The table below lists the maximum zone-centre phonon frequency without LO shift, lattice parameter a and elastic constant C12 of 14 crystals of the CsCl type, which I calculated with SevenNet-0 in SevenNet 0.13.0.

| crystal | max. phonon at Γ, no LO shift (cm⁻¹) | a (Å) | C12 (GPa) |
|---|---|---|---|
| AlNi | 218.8 | 2.886 | 163.00 |
| LiMg | 283.7 | 3.430 | 25.12 |
| NbMo | 133.6 | 3.241 | 196.39 |
| ScCd | 132.5 | 3.546 | 59.99 |
| LaZn | 97.9 | 3.759 | 43.03 |
| GaIr | 106.7 | 3.065 | 195.42 |
| NiB | 301.8 | 2.510 | 266.87 |
| LaIn | 61.9 | 3.959 | 44.05 |
| TiMo | 154.2 | 3.163 | 163.75 |
| FePd | 163.7 | 3.054 | 165.37 |
| YZn | 110.2 | 3.581 | 46.89 |
| InPd | 110.6 | 3.309 | 115.66 |
| InRh | 148.8 | 3.242 | 143.75 |
| MnNi | 209.4 | 2.916 | 146.13 |

The elastic constant C12 ranges from 25.12 GPa for LiMg to 266.87 GPa for NiB. As a rule in this table, a higher elastic constant C12 goes together with a smaller lattice parameter a. An exception is NbMo: its elastic constant C12 is higher than that of AlNi (196.39 GPa against 163.00 GPa), yet its lattice parameter a is larger (3.241 Å against 2.886 Å). I see the same break in the pattern for GaIr compared with MnNi. GaIr has a higher elastic constant C12, 195.42 GPa to 146.13 GPa, while its lattice parameter a (3.065 Å) is larger than that of MnNi (2.916 Å).